**Mean nearest-neighbour distance and surface energy of films with (110) faces**

For 10 films with (110) faces we calculated the mean nearest-neighbour distance and surface energy with PET-OMat-S in UPET, and the table collects those values.

```
crystal       crystal structure   film  mean nearest-neighbour distance (Å)  surface energy (J/m²)
CdTe(110)           zinc blende  4.6 Å                                2.788                  0.157
Ca(110)                     fcc  7.8 Å                                3.810                  0.468
LiMg(110)             CsCl type  9.7 Å                                2.949                  0.608
LuYMgAl(110)              F-43m  7.6 Å                                3.094                  1.002
Al2CuRu(110)             P4/mmm  8.6 Å                                2.553                  1.656
TiNbGe4(110)               F222  8.6 Å                                2.614                  1.668
TiVSi4(110)                F222  4.1 Å                                2.469                  1.718
WMoN2(110)                 I4mm  6.0 Å                                2.019                  1.773
TaC(110)            zinc blende  6.7 Å                                2.033                  2.045
WMo3(110)                P4/mmm  8.9 Å                                2.656                  2.889
```

Among these crystals, WMo3(110) has the highest surface energy, 2.889 J/m², while CdTe(110) has the lowest, 0.157 J/m². If you sort by surface energy, the mean nearest-neighbour distance mostly goes down, so a higher surface energy tends to come with a smaller mean nearest-neighbour distance. If you compare WMo3(110) with TiVSi4(110), it goes against the trend. WMo3(110) has the higher surface energy (2.889 J/m² against 1.718 J/m²), and still its mean nearest-neighbour distance (2.656 Å) is larger than that of TiVSi4(110) (2.469 Å). Another case of the same kind is LuYMgAl(110) next to CdTe(110). Here LuYMgAl(110) sits at 1.002 J/m² in surface energy and CdTe(110) at 0.157 J/m², so LuYMgAl(110) is the one whose surface energy is higher. Even so, LuYMgAl(110) has a mean nearest-neighbour distance of 3.094 Å, which is larger than the 2.788 Å of CdTe(110).